Crystals of space group P3m1: calculated density, elastic constant C33 and volume per atom

For 13 crystals of space group P3m1 I calculated the density, elastic constant C33 and volume per atom with PET-OMat-S, using UPET 0.3.1. The results are in the table.

| crystal | density (g/cm³) | C33 (GPa) | volume per atom (Å³) |
|---|---|---|---|
| GeSn2Pb3 | 6.8 | 54.3 | 37.939 |
| Cd3Hg3Te5Se | 6.4 | 59.2 | 35.553 |
| Ge4SnPb | 5.8 | 89.2 | 29.177 |
| YAuSe2 | 6.6 | 21.3 | 28.013 |
| MgCd4Hg3Se4S4 | 5.6 | 80.3 | 27.922 |
| Ge3TeSeS | 5.2 | 32.1 | 24.449 |
| Mg5HgS6 | 3.0 | 81.0 | 23.713 |
| Ta3GeSn2 | 10.1 | 47.6 | 23.289 |
| CuAuPd2 | 12.9 | 237.2 | 15.231 |
| ScAlN2 | 3.3 | 204.9 | 12.594 |
| Al3CoNiCu | 5.9 | 286.7 | 12.256 |
| Al5Ga5C6N2 | 4.5 | 261.4 | 11.964 |
| Ta2W3CN4 | 15.3 | 665.1 | 10.684 |

In terms of elastic constant C33, Ta2W3CN4 was at the top with 665.1 GPa and YAuSe2 at the bottom with 21.3 GPa. There was a general tendency for a larger volume per atom to go with a lower elastic constant C33. One exception was Ge4SnPb: its volume per atom was larger than that of Ta3GeSn2 (29.177 Å³ against 23.289 Å³), yet its elastic constant C33 was higher (89.2 GPa against 47.6 GPa). Averaged over the 3 crystals that contain nitrogen, the elastic constant C33 was 377.1 GPa. For the others the mean was 98.9 GPa.